**Results for crystals of space group Cmmm: mean nearest-neighbour distance, formation energy and density**

This table covers 8 crystals of space group Cmmm. Their mean nearest-neighbour distance, formation energy and density come from SevenNet-l3i5 calculations run in SevenNet. The mean atomic mass is not a calculated result but follows from the formula.

```
crystal,mean nearest-neighbour distance (Å),mean atomic mass (u),formation energy (eV/atom),density (g/cm³)
GaCuF4,1.9647,34.88,-2.05,4.51
MgZnO2,1.9737,30.42,-2.01,3.92
MgZn3O4,2.1475,35.56,-1.65,5.87
Sc3InN4,2.2734,38.21,-1.37,5.31
Ga4TeSeO4,2.2256,54.95,-0.94,6.75
TaCrS4,2.3384,60.20,-0.71,5.38
TaFeS4,2.2807,60.84,-0.55,5.74
TiNb3Ru4,2.6796,91.36,-0.34,9.66
```

Crystals with a larger mean nearest-neighbour distance mostly have a higher formation energy as well. The tendency fails for Sc3InN4 and Ga4TeSeO4. Although Sc3InN4 has the larger mean nearest-neighbour distance, 2.2734 Å against 2.2256 Å, its formation energy of -1.37 eV/atom is lower than the -0.94 eV/atom of Ga4TeSeO4. Of all entries, TiNb3Ru4 reaches the largest mean nearest-neighbour distance (2.6796 Å) and GaCuF4 the smallest (1.9647 Å).